**Crystals that contain barium: calculated volume per atom, band gap, density and formation energy**

The table that follows reports the volume per atom, band gap, density and formation energy of 8 crystals that contain barium, each calculated with PBE in the unnamed code.

| crystal | structure | volume per atom (Å³) | band gap (eV) | density (g/cm³) | formation energy (eV/atom) |
|---|---|---|---|---|---|
| BaAl4Si3 | P4/mmm | 21.644 | 0.00 | 3.2 | -0.11 |
| RbBaFe4As4 | Cmmm | 20.119 | 0.00 | 6.2 | -0.40 |
| Ba2LaSbO6 | C2/m | 16.510 | 3.74 | 6.3 | -2.59 |
| Ba4Zr2HfPbO12 | I4/mmm | 15.313 | 2.31 | 7.1 | -2.89 |
| BaPbO3 | cubic perovskite | 16.467 | 0.00 | 7.9 | -1.65 |
| BaPd2BiSb | Pmm2 | 26.050 | 0.00 | 8.7 | -0.72 |
| BaZrTe3 | P6_3/mmc | 34.940 | 0.00 | 5.8 | -1.18 |
| BaNaTiBiO6 | F-43m | 13.672 | 0.59 | 6.2 | -2.04 |

In general, the formation energy is lower where the band gap is larger, although the trend is not strict. An exception is Ba2LaSbO6: its band gap is larger than that of Ba4Zr2HfPbO12 (3.74 eV against 2.31 eV), yet its formation energy is higher (-2.59 eV/atom against -2.89 eV/atom). Of the entries, 4 crystals contain oxygen, and their mean formation energy is -2.29 eV/atom, whereas the remaining crystals average -0.60 eV/atom.

The band gaps reported here come from PBE, which usually gives smaller values than measurement. PBE usually gives volumes slightly larger than measured ones, and so densities that are slightly too low.